**Point defects in crystals that contain oxygen: gap between filled and empty levels and defect formation energy**

This entry collects the gap between filled and empty levels and defect formation energy of 12 point defects in crystals that contain oxygen. The values are results of PBEsol calculations performed with GPAW 26.7.0.

| crystal | crystal structure | defect | gap between filled and empty levels (eV) | defect formation energy (eV) |
|---|---|---|---|---|
| AlIn2Cu3O6 | P-3m1 | Al vacancy, cell of 47 atoms | 0.000 | 8.48 |
| Sr2AlSbO6 | Fm-3m | Sr vacancy, cell of 39 atoms | 0.000 | 8.72 |
| W3MoO12 | P4 | W vacancy (site 3 of 3), cell of 31 atoms | 0.085 | 17.17 |
| RbKSn2O3 | R-3m | O vacancy, cell of 27 atoms | 0.443 | 3.98 |
| AlCuO2 | R-3m | Al-on-Cu antisite, +0.8% biaxial strain in the (0001) plane, cell of 28 atoms | 0.449 | −0.38 |
| BaScIO2 | Cmcm | Ba vacancy, cell of 29 atoms | 0.737 | 8.51 |
| MgZn4CdO6 | Pmm2 | O vacancy (next to 1 Mg and 3 Zn), cell of 23 atoms | 0.754 | 4.29 |
| Ti2SnPb3O9 | P4mm | Sn-on-Pb antisite (8-fold site), cell of 30 atoms | 0.975 | 0.14 |
| GeO2 | Pnnm | O vacancy, −1% biaxial strain in the (100) plane, cell of 23 atoms | 1.468 | 1.97 |
| InBiO3 | R32 | In-on-Bi antisite, cell of 30 atoms | 1.512 | −1.15 |
| ScInO3 | R32 | Sc-on-In antisite, cell of 40 atoms | 3.033 | −4.98 |
| Zr2SiGeO8 | P-4m2 | O vacancy (next to 1 Ge and 1 Zr), cell of 23 atoms | 3.780 | 4.11 |

The values of defect formation energy lie between −4.98 eV, found for the Sc-on-In antisite in ScInO3, and 17.17 eV, found for the W vacancy in W3MoO12. The defect formation energy generally decreases as the gap between filled and empty levels increases. Where the gap between filled and empty levels is larger, the defect formation energy is for the most part lower. An exception is found in the O vacancy in Zr2SiGeO8 and the Al-on-Cu antisite in AlCuO2. The gap between filled and empty levels of the O vacancy in Zr2SiGeO8 is larger (3.780 eV against 0.449 eV), but its defect formation energy, at 4.11 eV, is higher than that of the Al-on-Cu antisite in AlCuO2, at −0.38 eV. A further exception is found in the Ba vacancy in BaScIO2 and the O vacancy in RbKSn2O3: the Ba vacancy in BaScIO2 has the larger gap between filled and empty levels (0.737 eV against 0.443 eV), yet its defect formation energy (8.51 eV) is higher than that of the O vacancy in RbKSn2O3 (3.98 eV).